Listed below are 13 crystals that contain titanium together with their minimum optical phonon frequency and elastic constant C44. These quantities were computed at the PBE level, and the unnamed code was used for all calculations.

\begin{tabular}{lrrr}
\hline
crystal & structure & min. optical phonon at Γ (cm⁻¹) & C44 (GPa) \\
\hline
TiO2 & P3\_121 & 25.0 & 10.7 \\
HfTi2Pb3O9 & P4mm & 28.0 & 28.4 \\
TiAl2GaSb4 & P-4m2 & 34.1 & 14.8 \\
Ti3Ta3Cu2Ru4 & P-3m1 & 49.6 & 56.0 \\
MgTi2GeO6 & R3 & 53.9 & 26.9 \\
Sc4Ti3O12 & R-3 & 89.1 & 115.9 \\
Ti2CdGeO6 & R3 & 109.1 & 16.7 \\
TiVZn6 & P4/mmm & 110.1 & 79.9 \\
TiNb3N4 & P-6m2 & 123.3 & 163.1 \\
Ti4CrFe2Ni & R3m & 158.3 & 84.7 \\
TiAlCu2 & P4mm & 170.3 & 95.1 \\
TiAlCo2 & P4/mmm & 182.9 & 107.5 \\
TiAlC2 & P4/mmm & 215.7 & 87.1 \\
\hline
\end{tabular}

On the whole, crystals with a higher elastic constant C44 are found to have a higher minimum optical phonon frequency. An exception is found for Sc4Ti3O12 and Ti4CrFe2Ni. The elastic constant C44 of Sc4Ti3O12 is higher (115.9 GPa against 84.7 GPa), yet its minimum optical phonon frequency is lower (89.1 cm⁻¹ against 158.3 cm⁻¹).

The trend is not followed by TiNb3N4 and TiAlC2 either. With 163.1 GPa, TiNb3N4 has the higher elastic constant C44 of the two (compared with 87.1 GPa for TiAlC2), but its minimum optical phonon frequency of 123.3 cm⁻¹ is lower than that of TiAlC2, 215.7 cm⁻¹. The highest elastic constant C44 in the table is found for TiNb3N4 (163.1 GPa), and the lowest for TiO2 (10.7 GPa).